**Notes on crystals of space group Cc: density and formation energy**

Below you find the density and formation energy for 14 crystals of space group Cc. The numbers are calculated values. We used SevenNet-l3i5 in SevenNet.

| crystal | density (g/cm³) | formation energy (eV/atom) |
|---|---|---|
| LaYBe2O5 | 5.429 | -3.112 |
| LaScBe2O5 | 4.556 | -3.074 |
| NbSbO5 | 5.660 | -1.905 |
| SiCO4 | 2.618 | -1.796 |
| Ga2PbO4 | 6.167 | -1.671 |
| Ga2CdO4 | 5.363 | -1.556 |
| GeCO4 | 3.568 | -1.227 |
| SiGeN2O | 3.663 | -1.107 |
| BaAsBr | 4.710 | -1.080 |
| Zn4SiS6 | 3.589 | -0.705 |
| CrMoN2 | 7.928 | -0.475 |
| Cu2GeSe3 | 5.430 | -0.250 |
| In3Sb2As | 5.370 | -0.155 |
| AgHgAsS3 | 5.562 | -0.128 |

Of all crystals here, AgHgAsS3 has the highest formation energy: -0.128 eV/atom. LaYBe2O5 has the lowest formation energy: -3.112 eV/atom. There is no clear link between the density and the formation energy here. A similar density does not mean a similar formation energy. NbSbO5 and AgHgAsS3 show this: 5.660 g/cm³ and 5.562 g/cm³ for the density, but -1.905 eV/atom and -0.128 eV/atom for the formation energy.